Volume per atom, formation energy and density for a set of crystals of three elements

The data set covers 12 crystals of three elements. For each of them it gives the volume per atom, formation energy and density, calculated with SevenNet-0 using SevenNet.

\begin{tabular}{lrrrr}
\hline
crystal & structure & volume per atom (Å³) & formation energy (eV/atom) & density (g/cm³) \\
\hline
NbFe6Pb6 & P6/mmm & 18.70 & 0.415 & 11.4 \\
GaInO3 & R-3 & 11.60 & -1.702 & 6.7 \\
Al5Ni3Cu2 & C2/m & 13.28 & -0.474 & 5.5 \\
Sr2NCl & R-3m & 23.64 & -1.478 & 3.9 \\
GaIn3N4 & Cc & 14.93 & -0.056 & 6.5 \\
ScAlN2 & Imma & 10.09 & -1.498 & 4.1 \\
Cu4SO & P-43m & 15.62 & -0.218 & 5.4 \\
SnSiO4 & P2\_12\_12 & 10.02 & -1.990 & 5.8 \\
InCuAu & P6\_3/mmc & 17.33 & -0.030 & 12.0 \\
Co4Se7S & R3 & 16.36 & -0.282 & 6.9 \\
TlAgTe & Pnma & 29.00 & -0.248 & 8.4 \\
ZrVSi4 & P2/c & 14.75 & -0.479 & 4.8 \\
\hline
\end{tabular}

Across the table, a larger volume per atom is mostly found in crystals whose formation energy is higher. For GaIn3N4 and Sr2NCl the tendency is reversed: formation energy -0.056 eV/atom against -1.478 eV/atom, volume per atom 14.93 Å³ against 23.64 Å³, so GaIn3N4 has the higher formation energy but the smaller volume per atom.